This covers 10 point defects in crystals that contain germanium. The distance to the site's neighbours and change in volume per atom in the table were all obtained from PBEsol calculations in VASP.

| crystal | crystal structure | defect | mean distance to neighbours (Å) | change in volume (%) |
|---|---|---|---|---|
| Ge3Sn3N8 | C2 | Sb-doped, cell of 28 atoms | 2.0378 | 3.57 |
| Si3Ge4Sn | P3m1 | Bi-doped, cell of 32 atoms | 2.6772 | 0.80 |
| GeTe | R3m | Au-doped, −1.5% biaxial strain in the (0001) plane, cell of 32 atoms | 2.9224 | −1.19 |
| NiIrGe | P4/nmm | 25% Co | 2.5551 | 0.06 |
| PtGeO3 | Cc | 16.7% Ga | 2.0066 | −0.37 |
| Tl2CdGeTe4 | I-42m | 25% Pb | 3.4478 | −2.37 |
| Si2Ge3C | P3m1 | Sb-doped, cell of 24 atoms | 2.5626 | 3.18 |
| Si3GeC2 | I-4m2 | Sb-doped, cell of 30 atoms | 2.1880 | 3.56 |
| Pt2SiGe | Pmn2_1 | Al-doped, cell of 32 atoms | 2.6526 | −0.43 |
| Si3GeO8 | R-3 | Sb-doped, cell of 24 atoms | 2.1002 | 7.72 |

The change in volume per atom and the distance to the site's neighbours tend to move in opposite directions here. Where the change in volume per atom is larger, the distance to the site's neighbours is usually smaller. Sb-doped Si2Ge3C doesn't fit that tendency. Its change in volume per atom is larger than that of PtGeO3 with 16.7% Ga (3.18 % against −0.37 %), yet its distance to the site's neighbours is larger (2.5626 Å against 2.0066 Å). The distance to the site's neighbours ranges from 2.0066 Å for PtGeO3 with 16.7% Ga up to 3.4478 Å for Tl2CdGeTe4 with 25% Pb.